Crystals that contain tellurium, with calculated band gap and density

Listed below are 7 crystals that contain tellurium together with their band gap and density. The values come from r2SCAN+D3(BJ)-ATM calculations performed in the unnamed code. The mean atomic mass given in the table is derived from the composition alone.

```
crystal,band gap (eV),density (g/cm³),mean atomic mass (u)
BeTe (zinc blende),2.3,5.086,68.31
Zn3BeTe4 (P-43m),2.3,5.577,89.44
ZnBeTe2 (P-4m2),2.0,5.437,82.40
ZnTe (zinc blende),1.9,5.689,96.49
ZrSnTe4 (P2/m),0.0,6.110,120.06
ZnBe3Te4 (P-43m),2.2,5.271,75.35
Te2H3C4NO (P-1),0.0,3.450,30.57
```

Sorted by mean atomic mass, the crystals appear in exactly the same order as when sorted by density. The densities range from 3.450 g/cm³ for Te2H3C4NO to 6.110 g/cm³ for ZrSnTe4.